The following mean nearest-neighbour distance and density of 12 crystals that contain silicon come from calculations I ran in tblite with GFN1-xTB. I did not calculate the mean atomic mass. It follows from the chemical formula.

```
crystal,mean nearest-neighbour distance (Å),mean atomic mass (u),density (g/cm³)
SiC3 (Cm),1.641,16.03,3.099
Si3Ge (Pmma),2.431,39.22,2.898
Si4Ge3C (P3m1),2.265,42.78,3.554
Si8Ge7C (Pm),2.324,46.57,3.580
Si4Ge3SnC2 (Imm2),2.115,47.30,4.364
Si3Sn (Pmma),2.461,50.74,3.468
Si3Sn2 (R-3m),2.531,64.33,4.098
Si2Ge5Sn (P3m1),2.482,67.25,4.538
Si4Ge6SnPb (C2),2.496,72.84,4.793
SiGeSn (Pmm2),2.518,73.14,4.674
SiGe10Sn4C (Pm),2.399,77.58,5.528
SiSn5 (P3m1),2.705,103.61,5.393
```

The mean nearest-neighbour distance is largest for SiSn5 and smallest for SiC3. On the whole, the mean atomic mass rises with the mean nearest-neighbour distance, though not for every pair. Si3Sn2 goes against this. Its mean nearest-neighbour distance is larger than that of SiGe10Sn4C (2.531 Å against 2.399 Å), yet its mean atomic mass is lower (64.33 u against 77.58 u). With mean nearest-neighbour distance values of 2.431 Å and 2.399 Å, Si3Ge and SiGe10Sn4C are almost equal in this respect, yet their mean atomic mass differs clearly: 39.22 u against 77.58 u.